Using r2SCAN as implemented in the unnamed plane-wave code, we obtain the change in volume per atom and distance to the site's neighbours of 13 point defects in crystals that contain silicon, shown in the table.

| crystal | crystal structure | defect | change in volume (%) | mean distance to neighbours (Å) |
|---|---|---|---|---|
| Ba2SiTe4 | P2_1/m | La-doped, cell of 28 atoms | −1.936 | 3.3909 |
| TiNb2MoSi8 | C222 | Ge-doped, cell of 24 atoms | 0.795 | 2.8523 |
| TiTaSi2 | P-6m2 | Nb-doped, cell of 36 atoms | 0.093 | 2.8142 |
| Si2Ge9C | P3m1 | Bi-doped, cell of 36 atoms | 2.668 | 2.6929 |
| WSi2 | P6_222 | 16.7% As | 3.637 | 2.6612 |
| ZnCu2SiSe4 | Pmn2_1 | 25% Cd | 1.511 | 2.6405 |
| CdSiP2 | I-42d | Sb-doped, cell of 32 atoms | 3.077 | 2.5724 |
| Si4Ge4PbC | Imm2 | 5% Sb | 2.048 | 2.5620 |
| SiGe7 | P3m1 | In-doped, cell of 72 atoms | 0.708 | 2.5488 |
| Si7Sn | R3 | 25% Al | −1.083 | 2.4858 |
| SiC | P6_3mc | As-doped, cell of 32 atoms | 0.931 | 1.9402 |
| LuScSi2O7 | C2 | F-doped, cell of 33 atoms | 1.666 | 1.6756 |
| BeSiN2 | Pna2_1 | B-doped, cell of 64 atoms | −1.222 | 1.6211 |

- We find no clear connection between the distance to the site's neighbours and the change in volume per atom of these crystals.
- The largest change in volume per atom belongs to WSi2 with 16.7% As, with 3.637 %. At the other end, the change in volume per atom of La-doped Ba2SiTe4 is smallest, with −1.936 %.
- Close agreement in distance to the site's neighbours, 2.5724 Å for Sb-doped CdSiP2 and 2.5488 Å for In-doped SiGe7, comes with a clear difference in change in volume per atom, 3.077 % and 0.708 %.